The table lists the minimum direct gaps of 12 crystals of two elements, calculated with revTPSS in VASP. These calculations use structures previously relaxed with r2SCAN+rVV10. The mean atomic mass column reflects the formula of each crystal, not a computed value.

```
crystal  structure  minimum direct gap (eV)  mean atomic mass (u)
SiC       P6_3/mmc                     1.27                    20
CrF6           R-3                     1.84                    24
GeC       P6_3/mmc                     0.71                    42
GeO         P4/nmm                     1.92                    44
SrO         P4/nmm                     3.60                    52
SnC       P6_3/mmc                     0.34                    65
BaO         P4/nmm                     3.59                    77
WS2       P6_3/mmc                     1.77                    83
WS2            R3m                     1.85                    83
PbO         P4/nmm                     2.25                   112
PbO           Pbcm                     2.27                   112
WTe2      P6_3/mmc                     0.96                   146
```

The minimum direct gap ranges from 0.34 eV for SnC up to 3.60 eV for SrO. In this set the mean atomic mass does not follow the minimum direct gap in any clear way. Down the group, the minimum direct gap drops steadily: SiC 1.27 eV, GeC 0.71 eV, SnC 0.34 eV. Averaged over the 5 crystals that contain oxygen, the minimum direct gap is 2.73 eV. The other crystals average 1.25 eV.